# Computed energy above the bulk and band gap of selected single layers

For this report I calculated the energy above the bulk and band gap of 7 single layers, using PBE+D3 in VASP, and the results are gathered in the table below.

```
crystal  energy above the bulk (J/m²)  band gap (eV)
CdBr2                           0.191            3.3
BiTeCl                          0.270            1.8
Bi2Te3                          0.354            1.0
SnSeS                           0.286            0.9
BiSbTe3                         0.363            0.8
As2Se3                          0.340            0.7
Cu2TeS                          0.749            0.0
```

Cu2TeS comes out with the highest energy above the bulk in the table, 0.749 J/m², whilst CdBr2 has the lowest energy above the bulk, 0.191 J/m². There is a general tendency for the band gap to be smaller where the energy above the bulk is higher. Bi2Te3 and SnSeS are a case where the tendency fails, since Bi2Te3 has the higher energy above the bulk (0.354 J/m² compared with 0.286 J/m²) but a band gap that is larger (1.0 eV compared with 0.9 eV). The mean energy above the bulk is 0.434 J/m² for the 4 crystals that contain tellurium and 0.272 J/m² for all the others.